### Computed mean nearest-neighbour distance, elastic constant C44 and transverse speed of sound for a set of crystals of space group I-42d

For 11 crystals of space group I-42d, the mean nearest-neighbour distance, elastic constant C44 and transverse speed of sound were calculated with MACE-MPA-0 using MACE, and the results are collected in the table below.

```
crystal  mean nearest-neighbour distance (Å)  C44 (GPa)  transverse speed of sound (km/s)
ZnCdTe2                                2.738      23.43                               1.7
ZnCdSe2                                2.546      27.05                               1.9
GaAgSe2                                2.516      20.55                               1.7
SnS2                                   2.427      13.93                               1.5
GeSe2                                  2.398      17.08                               1.6
SiSe2                                  2.311      21.43                               2.0
ZnCl2                                  2.306       6.60                               1.4
GeS2                                   2.253      21.31                               2.2
Si2GeC                                 2.053      55.32                               3.2
GeO2                                   1.767      18.33                               2.4
B2CS                                   1.754     162.55                               6.5
```

The transverse speed of sound and the elastic constant C44 broadly move together: crystals with a higher transverse speed of sound mostly show a higher elastic constant C44. Compare GeO2 with ZnCdTe2: the former has the higher transverse speed of sound, at 2.4 km/s against 1.7 km/s, but its elastic constant C44 of 18.33 GPa is lower than the 23.43 GPa of ZnCdTe2.

Another such case is GeS2. Its transverse speed of sound is higher than that of ZnCdSe2 (2.2 km/s and 1.9 km/s respectively), yet its elastic constant C44 is lower (21.31 GPa as opposed to 27.05 GPa). Of the crystals listed, B2CS has the highest transverse speed of sound (6.5 km/s) and ZnCl2 the lowest (1.4 km/s). The transverse speed of sound decreases at each step along GeO2 2.4 km/s, GeS2 2.2 km/s, GeSe2 1.6 km/s, in which a single element is replaced by the next one down its group.